Values of mean nearest-neighbour distance, lattice parameter c and density for crystals of space group P4/mmm that contain fluorine

The table lists the mean nearest-neighbour distance, lattice parameter c and density of 13 crystals of space group P4/mmm that contain fluorine, calculated with rev-vdW-DF2 in VASP. Only the mean atomic mass is taken directly from the formula.

```
crystal	mean nearest-neighbour distance (Å)	mean atomic mass (u)	c (Å)	density (g/cm³)
Na2CdCl2F2	2.4896	38.2	8.91	2.63
K2CdCl2F2	2.5428	42.8	8.91	2.77
MnSiF6	1.8023	24.6	8.08	2.80
NiSiF6	1.7403	25.1	8.81	2.84
ZnSiF6	1.7656	25.9	8.37	2.94
Li2MgZnF6	2.1161	21.8	7.90	2.94
Li2MgCuF6	2.1128	21.6	7.84	2.98
Li2MgCdF6	2.1547	26.5	8.34	3.01
K2CdBr2F2	2.5915	55.5	9.20	3.36
Rb2CdCl2F2	2.5815	56.0	8.86	3.49
Li2MgHgF6	2.1629	35.3	8.69	3.73
K2CdI2F2	2.6602	68.9	9.74	3.75
Cs2CdCl2F2	2.6414	69.6	8.69	4.12
```

In the table, the largest lattice parameter c belongs to K2CdI2F2 (9.74 Å) and the smallest lattice parameter c to Li2MgCuF6 (7.84 Å). Crystals with a higher mean atomic mass tend to have a larger lattice parameter c as well.

The tendency does not hold for Cs2CdCl2F2 and Na2CdCl2F2: the mean atomic mass of Cs2CdCl2F2 is higher (69.6 u against 38.2 u), but its lattice parameter c, 8.69 Å, is smaller than that of Na2CdCl2F2, 8.91 Å. The mean lattice parameter c is 9.28 Å for the 3 crystals that contain potassium and 8.45 Å for all others.